## Worked example with films that contain silicon: electron affinity and minimum direct gap

The table below lists the electron affinity and minimum direct gap of 10 films that contain silicon, all calculated with PBEsol in VASP 6.6.1.

| crystal | crystal structure | film | electron affinity (eV) | minimum direct gap (eV) |
|---|---|---|---|---|
| SiC(10-10) | wurtzite | 5.3 Å, H-capped | 1.8 | 3.40 |
| SiGeN2O(001) | P2_1 | 19.3 Å | 3.8 | 3.03 |
| Mg2SiO4(010) | Pbam | 4.4 Å | 2.4 | 2.83 |
| SiSn(11-20) | P3m1 | 4.2 Å, H-capped | 3.1 | 1.93 |
| Si3Sn(100) | Pmma | 5.9 Å, H-capped | 3.6 | 1.17 |
| Si2GeC(010) | Cm | 3.4 Å | 4.1 | 1.03 |
| SnGeSiC(11-20) | R3m | 3.7 Å | 4.1 | 0.94 |
| SiGeSn(100) | Ima2 | 8.2 Å, H-capped | 3.6 | 0.86 |
| Si3SnF(100) | – | 13 Å, H-capped, F at the surface | 6.1 | 0.68 |
| WSiC2(11-20) | P6_3mc | 6.2 Å | 4.8 | 0.20 |

- Among these crystals, SiC(10-10) has the largest minimum direct gap (3.40 eV). The smallest value, 0.20 eV, is found for WSiC2(11-20).
- As a general pattern, the electron affinity tends to be smaller where the minimum direct gap is larger. Some crystals may not follow it.
- Exceptions do occur, such as SiGeN2O(001) compared with SiSn(11-20). With 3.03 eV against 1.93 eV, SiGeN2O(001) has the larger minimum direct gap, but its electron affinity (3.8 eV) is larger than that of SiSn(11-20) (3.1 eV).
- For a further exception, take Si2GeC(010) and SiGeSn(100). You would expect Si2GeC(010), with the larger minimum direct gap of 1.03 eV against 0.86 eV, to follow the trend. Its electron affinity, however, is larger: 4.1 eV for Si2GeC(010) compared with 3.6 eV for SiGeSn(100).